Crystals that contain rubidium: volume per atom and density

For 7 crystals that contain rubidium we have calculated the volume per atom and density with PET-OMat-S, using UPET 0.3.1, and the results are collected in the following table. The mean atomic mass in the table is not a result of the calculations. It follows directly from the formula.

```
crystal               volume per atom (Å³)  density (g/cm³)  mean atomic mass (u)
Rb2Te (antifluorite)                  53.1              3.1                 99.51
Rb2Se (antifluorite)                  44.7              3.1                 83.30
Rb2CuBr2Cl2 (Cmce)                    32.1              3.4                 66.46
Rb2SnO2 (P2_12_12_1)                  25.5              4.2                 64.33
RbNa (CsCl type)                      61.8              1.5                 54.23
RbKCl2 (P4/mmm)                       35.3              2.3                 48.87
Rb2TiF6 (P-3m1)                       17.2              3.6                 36.98
```

On the whole, the volume per atom is smaller where the density is higher. This is a tendency, not a strict law. One departure from the rule is found in Rb2Te, whose density of 3.1 g/cm³ is higher than the 2.3 g/cm³ of RbKCl2, while its volume per atom of 53.1 Å³ is larger than the 35.3 Å³ of RbKCl2. Comparing Rb2Te with RbKCl2, the greater density of Rb2Te despite its larger volume per atom follows entirely from its heavier atoms, 99.51 u on average against 48.87 u. Mean atomic mass divided by volume per atom gives the density, and here the numerator dominates. Of all the crystals in the table, RbNa has the largest volume per atom, 61.8 Å³, and Rb2TiF6 the smallest, 17.2 Å³.